Elastic constant C11, elastic constant C13, shear modulus and volume per atom across crystals of space group P-3m1

We ran rVV10 calculations in VASP on 6 crystals of space group P-3m1, and the table shows the resulting elastic constant C11, elastic constant C13, shear modulus and volume per atom.

```
crystal,C11 (GPa),C13 (GPa),shear modulus (GPa),volume per atom (Å³)
Al2Cd2Se5,77.60,21.4,17,25.6
Zn2Al2Se5,91.65,17.4,20,23.5
Si2SeS3,170.72,10.9,28,19.6
FeH2O2,114.35,33.3,31,8.3
MgH2O2,164.83,17.1,42,8.1
NiH2O2,170.03,30.6,40,7.8
```

Crystals with a larger volume per atom mostly have a lower shear modulus, although the trend is not strict. MgH2O2 and NiH2O2 break the pattern: MgH2O2 has the larger volume per atom of the two (8.1 Å³ versus 7.8 Å³), and still its shear modulus (42 GPa) is higher than that of NiH2O2 (40 GPa). Looking at the volume per atom, the values span from 7.8 Å³ for NiH2O2 to 25.6 Å³ for Al2Cd2Se5. For the 3 crystals that contain selenium, the volume per atom averages 22.9 Å³, whereas the other crystals come to 8.1 Å³ on average.